Calculated net spin moment per atom and density of states near the Fermi level for crystals that contain iron

The table below lists the net spin moment per atom and density of states near the Fermi level of 6 crystals that contain iron, all calculated with OFR2 in VASP 6.6.1. Before these calculations, the structures had been relaxed with PBEsol, which is another method.

| crystal | net moment per atom (μB) | DOS within 0.2 eV of the Fermi level (states/eV per atom) |
|---|---|---|
| FeCo3B4 (Pm) | 0.12 | 0.431 |
| CrFeCoGe (F-43m) | 0.75 | 0.613 |
| Fe3N2 (I4/mmm) | 1.17 | 0.737 |
| Fe6Si (R-3m) | 1.78 | 0.800 |
| MnFe (R-3m) | 0.69 | 1.130 |
| FeCo (Amm2) | 1.97 | 1.279 |

FeCo has the largest net spin moment per atom in the table (1.97 μB), and FeCo3B4 has the smallest net spin moment per atom (0.12 μB). As a rule, a higher density of states near the Fermi level goes along with a larger net spin moment per atom in this table, though it doesn't hold for every pair. One exception is MnFe compared with Fe3N2: the density of states near the Fermi level of MnFe is higher (1.130 states/eV per atom against 0.737 states/eV per atom), but its net spin moment per atom is smaller, at 0.69 μB against 1.17 μB.